Density of states near the Fermi level and Fermi velocity, computed for crystals that contain molybdenum

FLEUR MaX-R8.1 calculations with LDA supplied the density of states near the Fermi level and Fermi velocity of the 11 crystals that contain molybdenum tabulated below. Relaxed structures served as input, obtained beforehand with PBEsol. Unlike the other columns, the mean atomic mass requires no calculation beyond the formula.

| crystal | structure | mean atomic mass (u) | DOS within 0.2 eV of the Fermi level (states/eV per atom) | mean Fermi velocity (×10⁵ m/s) |
|---|---|---|---|---|
| NiMo | Pmma | 77.32 | 0.9 | 3.3 |
| TaAlWMo | F-43m | 121.93 | 1.1 | 3.6 |
| MoGe2 | I4/mmm | 80.40 | 0.3 | 4.0 |
| MoC | NiAs type | 53.98 | 0.4 | 4.3 |
| RuMo | P4/mmm | 98.51 | 1.0 | 6.1 |
| WMo2 | I4/mmm | 125.25 | 0.6 | 6.9 |
| NbMo3 | P4/mmm | 95.19 | 0.5 | 7.3 |
| NbWMo2 | Cmmm | 117.16 | 0.5 | 7.5 |
| TaMo2 | CdI2 type | 124.28 | 0.5 | 7.7 |
| TaW2Mo | P4/mmm | 161.15 | 0.4 | 7.9 |
| TaMo2 | I4/mmm | 124.28 | 0.4 | 8.0 |

A higher Fermi velocity goes, on the whole, with a higher mean atomic mass. Against the trend, NbMo3 combines a higher Fermi velocity than TaAlWMo (7.3 ×10⁵ m/s versus 3.6 ×10⁵ m/s) with a lower mean atomic mass (95.19 u versus 121.93 u). TaMo2 (I4/mmm) shows the highest Fermi velocity in the table (8.0 ×10⁵ m/s), while NiMo shows the lowest (3.3 ×10⁵ m/s).